The table contains 10 crystals that contain zinc together with their band gaps, which were calculated with HSE06 in the unnamed code. No calculation was needed for the mean atomic mass, as it was obtained from the formula of each crystal.

| crystal | structure | band gap (eV) | mean atomic mass (u) |
|---|---|---|---|
| ZnAl2O4 | spinel | 6.0 | 26.19 |
| Zn2SeS | P-4m2 | 2.7 | 60.45 |
| ZnTe | zinc blende | 2.3 | 96.49 |
| ZnF2 | rutile | 6.1 | 34.46 |
| KZnF3 | cubic perovskite | 6.3 | 32.29 |
| ZnS | zinc blende | 3.3 | 48.72 |
| RbZnF3 | cubic perovskite | 6.3 | 41.57 |
| ZnCu | CsCl type | 0.0 | 64.46 |
| ZnS2 | pyrite | 2.5 | 43.17 |
| ZnS | rock salt | 0.8 | 48.72 |

- The mean band gap was 6.2 eV for the 3 crystals that contain fluorine and 2.5 eV for the remaining ones.
- When the crystals were compared, those with a larger band gap mostly had a lower mean atomic mass.
- This did not hold for RbZnF3 and ZnAl2O4. The band gap of RbZnF3 was larger, 6.3 eV against 6.0 eV, yet its mean atomic mass was higher, 41.57 u against 26.19 u.